### Point defects in crystals that contain oxygen: gap between filled and empty levels and maximum atomic spin moment

Calculations with HSEsol in VASP give the gap between filled and empty levels and maximum atomic spin moment of the 8 point defects in crystals that contain oxygen listed here. The crystal structures had been relaxed with r2SCAN before these calculations.

```
crystal,crystal structure,defect,gap between filled and empty levels (eV),max. spin moment of an atom (μB)
ZrO2,P4_2/nmc,"Y-doped, cell of 24 atoms",0.000,0.1
Rh2O3,R-3c,"Rh vacancy, cell of 39 atoms",1.073,0.4
Ta2O5,Pbam,"Zr-doped, cell of 28 atoms",0.191,0.4
SrTi2PbO6,Pmm2,8.33% N,1.242,0.5
Sr2TaInO6,C2/m,"Sr vacancy, cell of 29 atoms",0.000,0.5
MgZn2O3,R3,"Cu-doped, cell of 24 atoms",2.787,0.8
Ti2GaCuO6,R3,"Pd-doped, cell of 40 atoms",1.464,0.8
Zr2HfTiO8,I-4,"V-doped, cell of 48 atoms",2.702,1.0
```

The gap between filled and empty levels generally follows the maximum atomic spin moment. A larger maximum atomic spin moment usually comes with a larger gap between filled and empty levels, though not in every case. One counterexample is the Sr vacancy in Sr2TaInO6, whose maximum atomic spin moment of 0.5 μB is larger than that of the Rh vacancy in Rh2O3 (0.4 μB), although its gap between filled and empty levels, 0.000 eV, is smaller than the 1.073 eV of the Rh vacancy in Rh2O3. The largest maximum atomic spin moment in the table belongs to V-doped Zr2HfTiO8 (1.0 μB), the smallest to Y-doped ZrO2 (0.1 μB). Grouping the table shows a mean maximum atomic spin moment of 0.8 μB among the 3 crystals that contain titanium and of 0.4 μB among the remainder.